# Computed values: maximum zone-centre phonon frequency without LO shift and elastic constant C33 of crystals that contain antimony

The table covers 10 crystals that contain antimony. Its columns give the maximum zone-centre phonon frequency without LO shift and elastic constant C33, computed with SevenNet-0+D3(BJ) in SevenNet.

```
crystal             max. phonon at Γ, no LO shift (cm⁻¹)  C33 (GPa)
Sb2Te2S (R3m)                                        206       34.3
In2Sb2Te5Se (R3m)                                    174       45.4
Bi4Sb2Te5Se (P3m1)                                   157       45.7
InSbTeSe2 (R3m)                                      182       52.2
InSbTe2S (R3m)                                       207       55.1
BiSbTeSe2 (R3m)                                      175       56.5
BiSbTe2S (R3m)                                       214       60.1
BSbO4 (I-4)                                          870       62.5
ScSb3Te3Se3 (R3m)                                    222       62.6
ScSbTeSe2 (R3m)                                      237       68.7
```

Here maximum zone-centre phonon frequency without LO shift and elastic constant C33 mostly rise together. A higher maximum zone-centre phonon frequency without LO shift usually comes with a higher elastic constant C33. Sb2Te2S and Bi4Sb2Te5Se break the pattern. With 206 cm⁻¹ against 157 cm⁻¹, Sb2Te2S has the higher maximum zone-centre phonon frequency without LO shift. Its elastic constant C33 of 34.3 GPa is lower than the 45.7 GPa of Bi4Sb2Te5Se. Take the averages. The 6 crystals that contain selenium come to 191 cm⁻¹ in maximum zone-centre phonon frequency without LO shift, and the rest to 374 cm⁻¹. Of all the crystals here, BSbO4 has the highest maximum zone-centre phonon frequency without LO shift: 870 cm⁻¹. At the other end sits Bi4Sb2Te5Se, with 157 cm⁻¹. Sb2Te2S has a maximum zone-centre phonon frequency without LO shift of 206 cm⁻¹, and InSbTe2S one of 207 cm⁻¹. That is nearly the same. Yet the elastic constant C33 is 34.3 GPa for Sb2Te2S and 55.1 GPa for InSbTe2S.